For 7 crystals that contain molybdenum, we calculated the minimum optical phonon frequency and maximum zone-centre phonon frequency without LO shift with CHGNet 0.3.0 in the chgnet package, and the results are collected in the table below. From the formula alone, the mean atomic mass is fixed, so it is not a computed result.

```json
[
  {"crystal": "W2MoO9 (P4/mmm)", "mean atomic mass (u)": 51, "min. optical phonon at Γ (cm⁻¹)": -189.18, "max. phonon at Γ, no LO shift (cm⁻¹)": 818.6},
  {"crystal": "WMoO6 (P4/mmm)", "mean atomic mass (u)": 47, "min. optical phonon at Γ (cm⁻¹)": -196.06, "max. phonon at Γ, no LO shift (cm⁻¹)": 1031.1},
  {"crystal": "MoSnO4 (Pmn2_1)", "mean atomic mass (u)": 46, "min. optical phonon at Γ (cm⁻¹)": -226.43, "max. phonon at Γ, no LO shift (cm⁻¹)": 591.9},
  {"crystal": "VMoN2 (P-3m1)", "mean atomic mass (u)": 44, "min. optical phonon at Γ (cm⁻¹)": 69.37, "max. phonon at Γ, no LO shift (cm⁻¹)": 488.0},
  {"crystal": "Ca3HfMoO7 (I4mm)", "mean atomic mass (u)": 42, "min. optical phonon at Γ (cm⁻¹)": -80.82, "max. phonon at Γ, no LO shift (cm⁻¹)": 725.3},
  {"crystal": "MoTeO6 (P4/mbm)", "mean atomic mass (u)": 40, "min. optical phonon at Γ (cm⁻¹)": -76.42, "max. phonon at Γ, no LO shift (cm⁻¹)": 1098.9},
  {"crystal": "Li2TiMoO6 (R3)", "mean atomic mass (u)": 25, "min. optical phonon at Γ (cm⁻¹)": 142.03, "max. phonon at Γ, no LO shift (cm⁻¹)": 714.7}
]
```

In the present data, maximum zone-centre phonon frequency without LO shift and minimum optical phonon frequency vary largely independently of each other. Although their maximum zone-centre phonon frequencies without LO shift are almost equal, 725.3 cm⁻¹ for Ca3HfMoO7 and 714.7 cm⁻¹ for Li2TiMoO6, the minimum optical phonon frequencies differ markedly: -80.82 cm⁻¹ against 142.03 cm⁻¹.

As is customary, imaginary phonon frequencies are reported in the table as negative numbers, and any such value signals that the structure is not stable in this form.